# Mean nearest-neighbour distance and surface energy of films that contain nitrogen

The table lists the mean nearest-neighbour distance and surface energy of 11 films that contain nitrogen, calculated with PET-OMat-S+D3(BJ) in UPET 0.3.1.

```
crystal            crystal structure    film  mean nearest-neighbour distance (Å)  surface energy (J/m²)
LuN(001)                   rock salt  11.9 Å                               2.2982                    1.7
LiSiNO(100)                   Pca2_1   5.2 Å                               1.6817                    1.8
MgSiN2(100)                   Pna2_1   8.0 Å                               1.7658                    2.3
YSc4N5(100)                     C2/m  14.1 Å                               2.1523                    3.3
Y2Sc2InN5(100)                  C2/m  14.1 Å                               2.2081                    3.0
AlGaIn3As3N2(010)                 Cm   3.9 Å                               2.1228                    0.6
Y2AlGaN4(010)                     Cm   7.0 Å                               1.9593                    1.1
ScIn2N3(100)                  Cmc2_1   5.3 Å                               2.0891                    1.7
Si2N2O(110)                   Cmc2_1   4.7 Å                               1.6398                    2.1
Si2GeN4(010)                  P2_1/m   5.9 Å                               1.6926                    2.7
Al5P4N(100)                     Imm2   5.6 Å                               2.1480                    1.2
```

The mean nearest-neighbour distance ranges from 1.6398 Å for Si2N2O(110) to 2.2982 Å for LuN(001). Sorted by surface energy, the crystals show no systematic order in mean nearest-neighbour distance.